Crystals that contain phosphorus and their calculated maximum zone-centre phonon frequency without LO shift, volume per atom and minimum optical phonon frequency

We computed the maximum zone-centre phonon frequency without LO shift, volume per atom and minimum optical phonon frequency of 10 crystals that contain phosphorus with BLYP in SIESTA 5.4.2. The values are listed below.

| crystal | max. phonon at Γ, no LO shift (cm⁻¹) | volume per atom (Å³) | min. optical phonon at Γ (cm⁻¹) |
|---|---|---|---|
| B3PN2 (Imm2) | 982 | 8.1 | 384.9 |
| MoP (WC type) | 373 | 15.4 | 349.7 |
| AlB2PN2 (P3m1) | 1008 | 10.1 | 171.3 |
| Al2PN (P3m1) | 611 | 16.1 | 155.1 |
| CaZrP2 (R-3m) | 316 | 22.3 | 120.7 |
| Al4AsP3 (R3m) | 438 | 22.6 | 76.4 |
| Li4CdP2 (R-3m) | 405 | 20.3 | 58.2 |
| LiMgP (P4/nmm) | 378 | 19.8 | −110.8 |
| Zn2PCl (P-4m2) | 338 | 27.1 | −120.5 |
| Sc2PI3 (P4/mmm) | 234 | 32.0 | −135.1 |

Looking down the table, one sees that the minimum optical phonon frequency mostly runs opposite to the volume per atom: crystals with a larger volume per atom usually have a lower minimum optical phonon frequency. CaZrP2 is an exception to this trend: its volume per atom is larger than that of LiMgP (22.3 Å³ against 19.8 Å³), yet its minimum optical phonon frequency is higher (120.7 cm⁻¹ against −110.8 cm⁻¹). Of all entries, Sc2PI3 shows the largest volume per atom, at 32.0 Å³, while B3PN2 shows the smallest volume per atom, at 8.1 Å³. For the 3 crystals that contain nitrogen, the mean volume per atom comes to 11.4 Å³. The other crystals give a mean of 22.8 Å³.

BLYP usually gives volumes slightly larger than measured ones, and so densities that are slightly too low. Readers new to phonon tables should keep in mind that a negative entry does not describe a real vibration. It stands for an imaginary frequency, and its presence shows that the structure is not stable in the form given.